Calculated effective electron mass and band gap of crystals that contain sulfur

What follows is a table of 14 crystals that contain sulfur with their effective electron mass and band gap, each value calculated with LDA in PySCF 2.15.1. The geometries come from an earlier relaxation with PBE+D3(BJ), not from these calculations.

```
crystal,electron mass (mₑ),band gap (eV)
Al4Se3S (P3m1),0.74,1.12
Bi2S3 (Pnma),0.48,1.05
Ga3InS4 (P3m1),0.15,0.99
SnS2 (P6_3mc),0.34,0.82
Sn3Se2S4 (Cm),0.31,0.71
MoSeS (P6_3mc),0.53,0.64
As2Se2S (Cm),0.15,0.62
Al2Ga2Te2SeS (P3m1),0.15,0.55
Mo4Se7S (P3m1),0.59,0.53
Hf3TeS5 (R3),0.48,0.51
BiSbTe2S (R3m),0.37,0.47
In2Se2S (Cm),0.28,0.43
Sn3Se4S2 (R3),0.27,0.42
PtSnS4 (P-3m1),0.38,0.38
```

As far as this table goes, the band gap shows no clear dependence on the effective electron mass.